## Maximum atomic spin moment and maximum gap near the Fermi level for point defects in crystals that contain tin: calculated values

Below, the maximum atomic spin moment and maximum gap near the Fermi level are listed for 16 point defects in crystals that contain tin. These values were obtained from calculations with PBE in CP2K. All structures used here had first been relaxed with PBEsol.

```
crystal,crystal structure,defect,max. spin moment of an atom (μB),max. gap near the Fermi level (eV)
SnC,P6_3mc,"25% V, +0.8% biaxial strain in the (0001) plane",1.3,0.56
TiSnPb2O6,I4mm,"O interstitial, cell of 31 atoms",1.2,0.36
GeSnC2,–,"Ge vacancy, sheet, cell of 31 atoms",1.2,0.65
BaSnO3,cubic perovskite,25% V,1.1,1.99
Ge3Sn3N8,Pm,"Ge vacancy (site 1 of 3), cell of 27 atoms",1.1,0.20
SnSe2O6,P2_1/c,4.17% N,0.9,1.54
SnF2,P4_12_12,12.5% In,0.9,1.47
SnSiO4,I-4,5% F,0.7,1.30
Mg4Si3SnN8,P-4,"H interstitial, cell of 33 atoms",0.6,2.14
Li8SnO6,R-3,6.25% Pb,0.4,1.47
Si4GeSnN8,Pm,"N vacancy (site 1 of 8), cell of 27 atoms",0.3,0.83
HfSi2SnO8,I-4m2,"B-doped, cell of 36 atoms",0.2,2.37
TiSnO4,F-43m,"Al-doped, cell of 24 atoms",0.2,3.67
MgCdSn2O6,R3,"Ga-doped, cell of 40 atoms",0.1,1.72
Hf2SiSnO8,I-4m2,"In-doped, cell of 48 atoms",0.1,3.22
Ba2TiSnO6,Amm2,"O vacancy (next to 1 Ti), cell of 29 atoms",0.0,1.99
```

Of all crystals listed, SnC with 25% V has the largest maximum atomic spin moment, at 1.3 μB, and the O vacancy in Ba2TiSnO6 the smallest, at 0.0 μB. The maximum gap near the Fermi level and the maximum atomic spin moment broadly run in opposite directions: the crystals with a larger maximum gap near the Fermi level mostly have a smaller maximum atomic spin moment. This does not hold for BaSnO3 with 25% V and the N vacancy in Si4GeSnN8. The maximum gap near the Fermi level of BaSnO3 with 25% V is larger (1.99 eV against 0.83 eV), but its maximum atomic spin moment is larger, at 1.1 μB against 0.3 μB. Averaged over the 10 crystals that contain oxygen, the maximum atomic spin moment comes to 0.5 μB. The other crystals give a mean of 0.9 μB.